### Calculated maximum shift of a host atom and outward shift of the neighbours of point defects in crystals that contain molybdenum

The table below holds the maximum shift of a host atom and outward shift of the neighbours of 13 point defects in crystals that contain molybdenum. All values were calculated with rev-vdW-DF2 in Quantum ESPRESSO.

<table>
<tr><th>crystal</th><th>crystal structure</th><th>defect</th><th>max. shift of a host atom (Å)</th><th>mean outward shift of neighbours (Å)</th></tr>
<tr><td>NbMoTeSe3</td><td>P3m1</td><td>Mo-on-Nb antisite, cell of 24 atoms</td><td>0.10</td><td>−0.047</td></tr>
<tr><td>HfMoTeSe3</td><td>P3m1</td><td>Te-on-Hf antisite, cell of 24 atoms</td><td>0.24</td><td>0.195</td></tr>
<tr><td>MoTeSe</td><td>P-6m2</td><td>Te vacancy, cell of 23 atoms</td><td>0.14</td><td>−0.107</td></tr>
<tr><td>WMoTe3Se</td><td>P3m1</td><td>Te vacancy (site 1 of 3), cell of 23 atoms</td><td>0.25</td><td>−0.205</td></tr>
<tr><td>WMo3Te2Se6</td><td>P3m1</td><td>Te-on-Se antisite (site 3 of 6), cell of 36 atoms</td><td>0.10</td><td>0.091</td></tr>
<tr><td>MoTe2</td><td>P6_3/mmc</td><td>Mo vacancy, +1% biaxial strain in the (0001) plane, cell of 23 atoms</td><td>0.07</td><td>−0.054</td></tr>
<tr><td>ZrMoS4</td><td>P-6m2</td><td>S-on-Mo antisite, cell of 24 atoms</td><td>0.14</td><td>0.092</td></tr>
<tr><td>WMoTe2Se2</td><td>P3m1</td><td>W-on-Mo antisite, cell of 24 atoms</td><td>0.01</td><td>0.002</td></tr>
<tr><td>TaWMo2S8</td><td>P3m1</td><td>S vacancy (site 2 of 8), cell of 35 atoms</td><td>0.05</td><td>0.045</td></tr>
<tr><td>TaMoTe2Se2</td><td>P3m1</td><td>Te-on-Se antisite (next to 3 Mo), cell of 24 atoms</td><td>0.09</td><td>0.053</td></tr>
<tr><td>NbMoTe2Se2</td><td>P-6m2</td><td>Te-on-Se antisite, cell of 24 atoms</td><td>0.11</td><td>0.106</td></tr>
<tr><td>NbMoSe2S2</td><td>P-6m2</td><td>S-on-Se antisite, cell of 24 atoms</td><td>0.02</td><td>−0.025</td></tr>
<tr><td>HfMoTeS3</td><td>P3m1</td><td>S vacancy (site 3 of 3), cell of 23 atoms</td><td>0.11</td><td>0.021</td></tr>
</table>

No evident pattern links the maximum shift of a host atom to the outward shift of the neighbours among these crystals.